Using PBE as implemented in the unnamed plane-wave code, the maximum shift of a host atom and outward shift of the neighbours of 10 point defects in crystals that contain oxygen were calculated. The results are shown below.

| crystal | crystal structure | defect | max. shift of a host atom (Å) | mean outward shift of neighbours (Å) |
|---|---|---|---|---|
| LaGd3O6 | Pm | Gd vacancy (site 2 of 3), cell of 29 atoms | 0.5 | 0.27 |
| TiIr2RuO8 | Pmmm | Ir vacancy (site 1 of 2), cell of 23 atoms | 0.2 | 0.14 |
| MgZnW2O8 | P2 | O vacancy (site 3 of 4), cell of 23 atoms | 0.2 | 0.19 |
| KLaTi2O6 | P4/mmm | La vacancy, cell of 39 atoms | 0.1 | 0.10 |
| Ba2TaAlO6 | P4/mmm | Ba vacancy, cell of 39 atoms | 0.1 | 0.03 |
| NaLaSeO | R3m | Na vacancy, cell of 27 atoms | 0.1 | 0.02 |
| Ti3O | P-31c | Ti vacancy, cell of 47 atoms | 0.1 | 0.07 |
| Sr2VGaO6 | Fm-3m | Ga-on-V antisite, cell of 40 atoms | 0.1 | 0.08 |
| Ba2ZrTiO6 | Fm-3m | Ba vacancy, cell of 39 atoms | 0.1 | 0.07 |
| ZrO2 | Pca2_1 | O vacancy (3-fold site), cell of 23 atoms | 0.1 | 0.02 |

Where the maximum shift of a host atom is larger, the outward shift of the neighbours is mostly larger as well.